This table covers 9 crystals that contain niobium. Its columns give the bulk modulus and formation energy. The numbers come from PET-MAD-S 1.6+D3(BJ) calculations run in UPET 0.3.1.

| crystal | bulk modulus (GPa) | formation energy (eV/atom) |
|---|---|---|
| Nb2Br3Cl5 (P1) | 17.3 | -1.47 |
| Rb2TaNbS6 (Fm-3m) | 83.1 | -1.29 |
| TaNbP2 (Cc) | 171.6 | -1.11 |
| TaNbP2 (Pc) | 172.7 | -1.10 |
| NbReMoS6 (Cm) | 51.6 | -1.02 |
| Nb4As3P (C2) | 164.5 | -0.90 |
| NbIr2BiS8 (Pmn2_1) | 37.9 | -0.65 |
| NbAg3S4 (P-43m) | 23.4 | -0.56 |
| TaNbSb2 (Imm2) | 123.0 | -0.10 |

We looked for a connection between the bulk modulus and the formation energy. In this table, none is clearly visible. Which crystal has the highest bulk modulus? The answer is TaNbP2 (Pc), with 172.7 GPa. The lowest bulk modulus is found for Nb2Br3Cl5, with 17.3 GPa. Now split the table into two groups. 3 crystals contain phosphorus. Their mean bulk modulus is 169.6 GPa. The remaining crystals have a mean bulk modulus of 56.0 GPa.